Calculations with PBEsol in GPAW give the surface energy, band gap, mean nearest-neighbour distance and electron affinity of 7 films with (0001) faces. The table collects the results.

| crystal | crystal structure | film | surface energy (J/m²) | band gap (eV) | mean nearest-neighbour distance (Å) | electron affinity (eV) |
|---|---|---|---|---|---|---|
| In2O3(0001) | R-3c | 7.3 Å | 1.143 | 1.63 | 2.06 | 5.114 |
| In2S3(0001) | R-3c | 8.8 Å | 0.105 | 1.74 | 2.57 | 5.092 |
| Te(0001) | P3_121 | 5.9 Å | 0.225 | 0.51 | 3.02 | 4.883 |
| SiO2(0001) | P3_121 | 12.7 Å | 2.347 | 3.71 | 1.61 | 4.694 |
| Sb(0001) | R-3m | 3.7 Å | 0.262 | 0.92 | 2.93 | 4.210 |
| Lu2S3(0001) | R-3c | 6.0 Å | 1.014 | 1.66 | 2.50 | 3.072 |
| Li3Bi(0001) | P6_3/mmc | 12.7 Å | 0.366 | 0.69 | 2.73 | 2.319 |

At the top of the range lies SiO2(0001), with a band gap of 3.71 eV. At the bottom lies Te(0001), with 0.51 eV. On the whole, the mean nearest-neighbour distance is smaller where the band gap is larger. This is a tendency, not a law. Not every pair follows this. In2S3(0001) has a band gap of 1.74 eV, and In2O3(0001) one of 1.63 eV. The mean nearest-neighbour distance of In2S3(0001) is larger, however, at 2.57 Å compared with 2.06 Å.